**Tabulated electron affinity, band gap and ionisation energy of films with (010) faces**

The table below lists the electron affinity, band gap and ionisation energy of 12 films with (010) faces, calculated with PBE in VASP 6.6.1.

<table>
<tr><th>crystal</th><th>crystal structure</th><th>film</th><th>electron affinity (eV)</th><th>band gap (eV)</th><th>ionisation energy (eV)</th></tr>
<tr><td>SiO2(010)</td><td>Pna2_1</td><td>17.8 Å</td><td>4.277</td><td>3.78</td><td>8.1</td></tr>
<tr><td>Zn2CdSe2S(010)</td><td>Cm</td><td>4.1 Å</td><td>3.612</td><td>2.28</td><td>5.9</td></tr>
<tr><td>LiInSe2(010)</td><td>Pna2_1</td><td>12.8 Å</td><td>4.238</td><td>1.79</td><td>6.0</td></tr>
<tr><td>HfO2(010)</td><td>P2_1/c</td><td>10.4 Å</td><td>1.885</td><td>1.79</td><td>3.7</td></tr>
<tr><td>SbAsTe2S(010)</td><td>C2/m</td><td>4.0 Å</td><td>3.797</td><td>1.35</td><td>5.1</td></tr>
<tr><td>AlGa4As5(010)</td><td>Cm</td><td>8.2 Å</td><td>3.949</td><td>1.10</td><td>5.0</td></tr>
<tr><td>AlGa5As6(010)</td><td>Cm</td><td>18.3 Å</td><td>4.164</td><td>0.80</td><td>5.0</td></tr>
<tr><td>AlTlAsP(010)</td><td>Pm</td><td>6.2 Å</td><td>4.492</td><td>0.63</td><td>5.1</td></tr>
<tr><td>Al2GaInP4(010)</td><td>Cm</td><td>6.0 Å</td><td>4.902</td><td>0.60</td><td>5.5</td></tr>
<tr><td>Cu2GeS3(010)</td><td>Cc</td><td>11.3 Å</td><td>4.654</td><td>0.39</td><td>5.0</td></tr>
<tr><td>AlInCu2O4(010)</td><td>C2/m</td><td>7.7 Å</td><td>4.418</td><td>0.22</td><td>4.6</td></tr>
<tr><td>ScAl3Ga2N6(010)</td><td>C2/m</td><td>8.9 Å</td><td>4.710</td><td>0.22</td><td>4.9</td></tr>
</table>

Among these crystals, Al2GaInP4(010) has the largest electron affinity, at 4.902 eV, and HfO2(010) the smallest, at 1.885 eV. In general, a larger band gap goes with a smaller electron affinity, although the trend is not strict.

The comparison of SiO2(010) with SbAsTe2S(010) departs from the trend: the band gap is 3.78 eV for SiO2(010) and 1.35 eV for SbAsTe2S(010), but the electron affinity is 4.277 eV and 3.797 eV, so SiO2(010) has the larger value. The 3 crystals that contain oxygen have a mean electron affinity of 3.527 eV, while the others average 4.280 eV.